### Transverse speed of sound, shear modulus and mean nearest-neighbour distance for a set of crystals that contain cadmium

In this table, 10 crystals that contain cadmium appear with their transverse speed of sound, shear modulus and mean nearest-neighbour distance. None of the numbers were measured. All were calculated with PET-OMat-S in UPET 0.3.1.

```
crystal,structure,transverse speed of sound (km/s),shear modulus (GPa),mean nearest-neighbour distance (Å)
MgCdCo2O4,Pm,2.39,28.7,2.02
CdCoF4,Cmmm,2.35,27.0,2.09
CdO,rock salt,2.34,42.6,2.39
MnZn2Cd3O6,Cm,2.07,24.7,2.07
MgCd3SeS3,P3m1,2.00,16.9,2.55
Mg3Zn2CdTe6,Cm,1.81,14.7,2.74
Cd4TeSeS2,Cm,1.73,15.2,2.63
ZnCd3Te2Se2,Cm,1.72,16.1,2.65
Cd3Ni3S4,Pm,1.68,14.8,2.31
CdAg2PbTeS3,Cm,1.48,12.2,2.59
```

Across the table, a higher shear modulus is mostly found in crystals whose transverse speed of sound is higher. For Mg3Zn2CdTe6 and ZnCd3Te2Se2 the tendency is reversed: transverse speed of sound 1.81 km/s against 1.72 km/s, shear modulus 14.7 GPa against 16.1 GPa, so Mg3Zn2CdTe6 has the higher transverse speed of sound but the lower shear modulus. At the top end of the transverse speed of sound range stands MgCdCo2O4 with 2.39 km/s. The bottom end is CdAg2PbTeS3 with 1.48 km/s. For the crystals that contain tellurium, 4 in number, the mean transverse speed of sound is 1.69 km/s. The rest come to 2.14 km/s. Similar transverse speed of sound (2.35 km/s for CdCoF4, 2.34 km/s for CdO) goes here with a clearly different shear modulus (27.0 GPa and 42.6 GPa).